### Computed values of volume per atom, effective electron mass and density for crystals of space group R-3m

The table lists the volume per atom, effective electron mass and density of 7 crystals of space group R-3m, calculated with LDA in SIESTA.

| crystal | volume per atom (Å³) | electron mass (mₑ) | density (g/cm³) |
|---|---|---|---|
| Mg2AlGa3O8 | 10.087 | 0.311 | 4.85 |
| ZnCN2 | 10.184 | 0.724 | 4.30 |
| Zn2Ga3InO8 | 10.706 | 0.229 | 6.46 |
| NaNbN2 | 11.522 | 0.572 | 5.18 |
| NaCrSe2 | 19.604 | 0.343 | 4.93 |
| NaBiS2 | 22.958 | 0.225 | 5.35 |
| SrPbSe2 | 28.739 | 0.196 | 6.54 |

- Of the crystals in the table, SrPbSe2 has the highest density, 6.54 g/cm³, and ZnCN2 the lowest density, 4.30 g/cm³.
- On the whole, a higher density goes with a smaller effective electron mass.
- The tendency does not hold for NaNbN2 and Mg2AlGa3O8. Although NaNbN2 has a higher density (5.18 g/cm³, compared with 4.85 g/cm³), its effective electron mass is larger: 0.572 mₑ against 0.311 mₑ.